### Computed band gaps across crystals of space group P3m1 that contain tellurium

The table lists band gaps for 10 crystals of space group P3m1 that contain tellurium, calculated with PBE in Elk. The atomic mass column needs no calculation. Each value derives from the formula.

```
crystal,mean atomic mass (u),band gap (eV)
CoPd3Te2Se2,99,0.00
HgZnTe2,130,0.00
MgZnTe2,86,1.22
BeCdHgTe3,117,0.38
ZnCdTe2,108,0.62
InCuTe2,108,0.00
Hg3TeSeS,140,0.00
MgZn2Te2Se,82,0.55
MgCd2Te2Se,97,0.49
Hg4TeSe2S,140,0.00
```

Across the table, band gaps and mean atomic masses mostly move in opposite directions. Compare BeCdHgTe3 with CoPd3Te2Se2: the band gap of BeCdHgTe3 is larger at 0.38 eV (against 0.00 eV), but its mean atomic mass of 117 u is higher than the 99 u of CoPd3Te2Se2. Splitting the table gives a mean band gap of 0.75 eV for the 3 crystals that contain magnesium and 0.14 eV for the rest.